Calculated elastic constant C33 and mean nearest-neighbour distance of crystals that contain tantalum

For 10 crystals that contain tantalum, the elastic constant C33 and mean nearest-neighbour distance were calculated with PET-OMAD-S. The program used was UPET. The table below shows the results. Only the mean atomic mass does not come from the calculations. It is computed from the formula.

```
crystal    structure  mean atomic mass (u)  C33 (GPa)  mean nearest-neighbour distance (Å)
TaNb2V3C6        P-6                 49.30     566.24                               2.0146
TiTaVC3         I4mm                 52.63     614.66                               2.0797
TaNbVC3         I4mm                 60.14     525.37                               2.1166
TaVC2         P4/mmm                 63.98     635.71                               2.1513
TaVMoC2          R3m                 70.37     418.32                               2.1004
TaAl2         P6/mmm                 78.30     280.04                               2.6431
TiTaGe2         R-3m                 93.52     175.50                               2.5655
TaN           I4_1md                 97.48     579.13                               2.2131
Ta2SiC          R-3m                100.50     304.78                               2.3092
Ta3Al2W3         R32                143.54     305.11                               2.5947
```

Of all crystals in the table, TaVC2 has the highest elastic constant C33 and TiTaGe2 the lowest. When the crystals are compared by elastic constant C33, those with a higher elastic constant C33 mostly have a smaller mean nearest-neighbour distance.

The tendency does not hold for TaVC2 and TaNb2V3C6. For TaVC2, the elastic constant C33 is 635.71 GPa and the mean nearest-neighbour distance is 2.1513 Å. For TaNb2V3C6, they are 566.24 GPa and 2.0146 Å. So TaVC2 has the higher elastic constant C33 but the larger mean nearest-neighbour distance. The mean elastic constant C33 is 552.06 GPa for the 5 crystals that contain vanadium and 328.91 GPa for the crystals that do not.